We calculate the band gaps of 14 crystals of space group C2/m that contain germanium. We use PBE and run the calculations in FLEUR MaX-R8.1. The table below shows the results. We list the mean atomic mass for comparison. It comes from the formula, not from the calculations.

```
crystal     band gap (eV)  mean atomic mass (u)
Si3GeO8              3.57                 23.74
Hf3GeO8              2.33                 61.34
MgGeO2               2.25                 32.23
Zr3GeO8              2.16                 39.52
SiGe3O8              1.90                 31.16
TiGe3O8              1.65                 32.81
Si3Ge2               0.52                 45.90
SiGe4PbN8            0.44                 45.56
TaW3Si6Ge2           0.00                 87.19
In2Ag3Ge2            0.00                 99.79
Y2Al2SiGe            0.00                 55.42
Y2AlGe2Sn            0.00                 78.13
Ti2SiGe              0.00                 49.11
Ge3Sn4               0.00                 98.96
```

As a rule, a higher mean atomic mass comes with a smaller band gap. The rule is a tendency, not a law. An exception is Hf3GeO8 against TiGe3O8. Its mean atomic mass is higher (61.34 u against 32.81 u), yet its band gap is larger (2.33 eV against 1.65 eV). The mean band gap is 2.31 eV for the 6 crystals that contain oxygen and 0.12 eV for all others.